We calculated the maximum shift of a host atom, defect formation energy and outward shift of the neighbours of 9 point defects in crystals that contain platinum with PET-OMAD-S, running the calculations in UPET. The table gathers the results.

| crystal | crystal structure | defect | max. shift of a host atom (Å) | defect formation energy (eV) | mean outward shift of neighbours (Å) |
|---|---|---|---|---|---|
| PdPtSi2 | P2_1/m | Pt-on-Pd antisite, cell of 32 atoms | 0.04 | -0.2 | 0.0 |
| Pt4SiGe | Cmmm | Si-on-Ge antisite, cell of 24 atoms | 0.05 | -1.1 | 0.0 |
| La2ZnPtGe2 | P-6m2 | Ge vacancy (next to 3 Pt), cell of 23 atoms | 0.06 | 2.1 | 0.1 |
| Nb2PtRu | P4/mmm | Ru-on-Nb antisite, cell of 32 atoms | 0.19 | 0.1 | -0.1 |
| Al2CuPt | P4/mmm | Pt vacancy, cell of 31 atoms | 0.20 | 1.8 | 0.0 |
| Pt4SiGe3 | Pm | Pt vacancy (site 1 of 4), cell of 31 atoms | 0.22 | 1.4 | -0.1 |
| PtBiTe | P2_13 | Te-on-Pt antisite, cell of 24 atoms | 0.26 | 2.2 | 0.2 |
| Li4Pd3Pt3B2 | P2_1 | B vacancy (site 1 of 2), cell of 23 atoms | 0.27 | 1.1 | -0.1 |
| Pt2Si3 | P6_3/mmc | Si-on-Pt antisite, cell of 30 atoms | 0.31 | 2.8 | 0.0 |

For defect formation energy, the table runs from -1.1 eV for the Si-on-Ge antisite in Pt4SiGe up to 2.8 eV for the Si-on-Pt antisite in Pt2Si3. A crystal with a higher defect formation energy will, more often than not, also have a larger maximum shift of a host atom. The Ge vacancy in La2ZnPtGe2 and the B vacancy in Li4Pd3Pt3B2 run against this tendency. The Ge vacancy in La2ZnPtGe2 has the higher defect formation energy of the two (2.1 eV and 1.1 eV), while its maximum shift of a host atom is smaller (0.06 Å and 0.27 Å).

Each defect is neutral, and its energy is for atoms exchanged with the pure elements.